Below are mean nearest-neighbour distance, surface energy, ionisation energy and minimum direct gap for 7 films that contain arsenic. All numbers come from our own PBE calculations in Quantum ESPRESSO.

```
crystal,crystal structure,film,mean nearest-neighbour distance (Å),surface energy (J/m²),ionisation energy (eV),minimum direct gap (eV)
AlGaSbAs(11-20),P3m1,10.6 Å,2.538,0.4,4.87,0.94
Ga4InAs5(11-20),R3m,6.2 Å,2.497,0.5,4.99,0.71
InAs(110),zinc blende,4.4 Å,2.624,0.4,5.09,1.52
Ga2InAsP2(100),Imm2,6.1 Å,2.421,0.6,5.15,0.98
AlIn4As2P3(11-20),R3m,6.3 Å,2.520,0.6,5.19,0.84
Al2SbAs(11-20),P3m1,4.2 Å,2.480,0.4,5.43,1.79
AlGa2As2P(100),Imm2,4.0 Å,2.361,0.5,5.46,1.88
```

The table shows the minimum direct gap mostly following the ionisation energy: higher ionisation energy, larger minimum direct gap. Not every pair follows the pattern. For AlIn4As2P3(11-20) and InAs(110), the ionisation energies are 5.19 eV and 5.09 eV, so AlIn4As2P3(11-20) has the higher ionisation energy, yet the minimum direct gaps are 0.84 eV and 1.52 eV, and the minimum direct gap of AlIn4As2P3(11-20) is the smaller one.